# Crystals of space group P4_2/mnm and their calculated volume per atom and density

Listed below are the calculated volume per atom and density of 9 crystals of space group P4_2/mnm. All values come from PBEsol calculations carried out in CP2K 2026.2.

\begin{tabular}{lrr}
\hline
crystal & volume per atom (Å³) & density (g/cm³) \\
\hline
LuPt4P2 & 15.846 & 15.23 \\
VO2 & 9.713 & 4.73 \\
CdO & 17.114 & 6.23 \\
In3Rh & 21.994 & 8.44 \\
MgF2 & 11.310 & 3.05 \\
Nb2ZnSe6 & 23.271 & 5.75 \\
TaO2 & 11.515 & 10.24 \\
In3Au & 26.027 & 8.64 \\
WO2 & 10.842 & 11.02 \\
\hline
\end{tabular}

In this set of crystals, the volume per atom does not follow the density in any recognizable way. The density of a crystal is obtained as the mean atomic mass divided by the volume per atom. In units of u and Å³ the result must be multiplied by 1.6605 to give g/cm³. For the 4 crystals that contain oxygen, the volume per atom averages 12.296 Å³. The other crystals average 19.690 Å³.